For 13 crystals of space group I-4m2, the formation energy, density and minimum optical phonon frequency were calculated with MACE-MPA-0, using MACE 0.3.16. The results are gathered in the table below. We should keep in mind that the mean atomic mass is taken from the formula. It is not a calculated result.

```
crystal      formation energy (eV/atom)  density (g/cm³)  min. optical phonon at Γ (cm⁻¹)  mean atomic mass (u)
ErNbO4                          −3.2244             5.98                           −136.2                    54
NbAlSi2O8                       −2.7635             4.18                            −27.9                    25
K2LaNdO4                        −2.6723             4.91                           −115.0                    53
LaNbS4                          −1.1506             3.46                           −202.7                    60
LaGeAs                          −0.8074             6.52                             35.9                    95
ScGeSbSe4                       −0.6528             5.22                            −54.7                    79
Zr2Mo2CN                        −0.4654             7.87                           −153.7                    67
Ta2Mo2CN                        −0.3920            12.64                             82.1                    97
FeCoB2                          −0.3601             7.26                            174.2                    34
Al4GaSb2As3                     −0.3339             4.18                             53.2                    65
In5As4P                         −0.2428             5.17                             44.8                    90
Ga2BSbAs2                        0.0198             5.41                             56.9                    70
In3AsN2                          0.0777             6.24                             58.9                    75
```

The minimum optical phonon frequency of FeCoB2, 174.2 cm⁻¹, is the highest in the table, while that of LaNbS4, −202.7 cm⁻¹, is the lowest. There is a tendency in the table for the formation energy to be higher where the minimum optical phonon frequency is higher. We should not read too much into this tendency. For NbAlSi2O8 the minimum optical phonon frequency is −27.9 cm⁻¹ and for Zr2Mo2CN it is −153.7 cm⁻¹, so NbAlSi2O8 has the higher minimum optical phonon frequency. Its formation energy, however, is lower, at −2.7635 eV/atom against −0.4654 eV/atom. When reading the phonon frequencies in the table, keep in mind that a negative number marks an imaginary frequency. A structure with an imaginary frequency is not stable in that form. These results do not establish that each crystal can be made. A few of them exist only as entries on paper.